The values in this table are density, net spin moment per atom and volume per atom for 11 crystals of space group Cmmm that contain platinum, calculated in GPAW 26.7.0 at the PBEsol level.

| crystal | density (g/cm³) | net moment per atom (μB) | volume per atom (Å³) |
|---|---|---|---|
| CrPt5 | 19.46 | 0.410 | 14.615 |
| MnPt5 | 19.36 | 0.747 | 14.726 |
| YNi2Pt3 | 13.84 | 0.030 | 15.826 |
| Ni3Pt | 13.09 | 0.550 | 11.774 |
| Co2NiPt | 13.02 | 1.112 | 11.845 |
| Fe2PdPt | 12.82 | 1.616 | 13.378 |
| Fe2NiPt | 12.33 | 1.591 | 12.303 |
| Mn2NiPt | 11.33 | 2.132 | 13.329 |
| Fe3Co4Pt | 10.71 | 1.892 | 11.602 |
| Fe4Co5Pt | 10.21 | 1.940 | 11.593 |
| Fe9PtSn2 | 10.01 | 1.755 | 12.923 |

Of all the entries, Mn2NiPt comes out with the largest net spin moment per atom (2.132 μB) and YNi2Pt3 with the smallest (0.030 μB). Crystals with a larger net spin moment per atom tend to have a lower density, though this is a tendency rather than a strict rule. Mn2NiPt goes against this. Its net spin moment per atom is larger than that of Fe9PtSn2 (2.132 μB against 1.755 μB), yet its density is higher (11.33 g/cm³ against 10.01 g/cm³). Among the crystals, 5 contain iron. Their average net spin moment per atom is 1.759 μB, against 0.830 μB for the rest of the table.